This table holds calculated distance to the site's neighbours and substitution energy for 7 point defects in crystals that contain indium. The calculations used MACE-MPA-0 and were run in MACE 0.3.16.

```
crystal     crystal structure                      defect  mean distance to neighbours (Å)  substitution energy (eV)
AlGaInN3                 P3m1  Si-doped, cell of 24 atoms                             1.82                      0.80
Ga3InN4                  P3m1  Fe-doped, cell of 32 atoms                             2.02                      2.40
AlGa3In2N6               P3m1   O-doped, cell of 36 atoms                             2.09                     -2.29
Ga3InO6                    R3  Sc-doped, cell of 40 atoms                             2.14                     -4.80
YIn3N4                  Pm-3m   O-doped, cell of 32 atoms                             2.44                     -3.61
ScInN2                     Cm  Ge-doped, cell of 36 atoms                             2.52                      2.62
AlInIr6                P4/mmm  Pd-doped, cell of 32 atoms                             2.84                     -0.73
```

In this table the distance to the site's neighbours and the substitution energy show no clear relation. Of all crystals listed, Ge-doped ScInN2 has the highest substitution energy (2.62 eV) and Sc-doped Ga3InO6 the lowest (-4.80 eV). Defect energies are given for neutral defects. Atoms are exchanged with the pure elements.